The densities of states near the Fermi level of 10 crystals of space group Pmm2 are tabulated below. I obtained them from calculations with revTPSS, carried out in VASP. The geometries come from an earlier relaxation with PBE. Unlike the calculated columns, the mean atomic mass needs nothing beyond the formula.

| crystal | mean atomic mass (u) | DOS within 0.2 eV of the Fermi level (states/eV per atom) |
|---|---|---|
| SnPb7 | 196.1 | 0.28 |
| Ga3Au3Sb2 | 130.4 | 0.39 |
| IrRu3 | 123.9 | 0.85 |
| Ba4AlSn3 | 116.6 | 0.60 |
| Co2Ni2PdPt3 | 115.9 | 1.11 |
| GaInBiP | 106.1 | 0.14 |
| MnFe2Pt | 90.4 | 0.74 |
| Zn3Cd | 77.1 | 0.27 |
| RePC | 76.4 | 0.33 |
| Co5Ru3 | 74.7 | 1.12 |

Knowing the mean atomic mass of a crystal in this set tells me little about its density of states near the Fermi level.